### Calculated mean nearest-neighbour distance and lattice parameter c for crystals of space group P4_12_12 that contain oxygen

Below are 7 crystals of space group P4_12_12 that contain oxygen. For each, the table gives mean nearest-neighbour distance and lattice parameter c, calculated with PET-MAD-S 1.6 in UPET 0.3.1.

| crystal | mean nearest-neighbour distance (Å) | c (Å) |
|---|---|---|
| KAlO2 | 1.994 | 7.7119 |
| NaAlO2 | 1.889 | 7.0523 |
| TiO2 | 1.805 | 8.3418 |
| LiAlO2 | 1.801 | 6.2450 |
| GeO2 | 1.745 | 7.1153 |
| SiO2 | 1.613 | 6.9315 |
| CO2 | 1.370 | 5.5521 |

The largest mean nearest-neighbour distance belongs to KAlO2 (1.994 Å). The smallest mean nearest-neighbour distance belongs to CO2 (1.370 Å). Crystals with a larger lattice parameter c mostly have a larger mean nearest-neighbour distance as well. The trend is not strict. One exception is TiO2 compared with KAlO2. The lattice parameter c of TiO2 is larger (8.3418 Å against 7.7119 Å). Its mean nearest-neighbour distance, 1.805 Å, is still smaller than the 1.994 Å of KAlO2. Here is a group series: LiAlO2 1.801 Å, NaAlO2 1.889 Å, KAlO2 1.994 Å. The mean nearest-neighbour distance increases from each crystal to the next.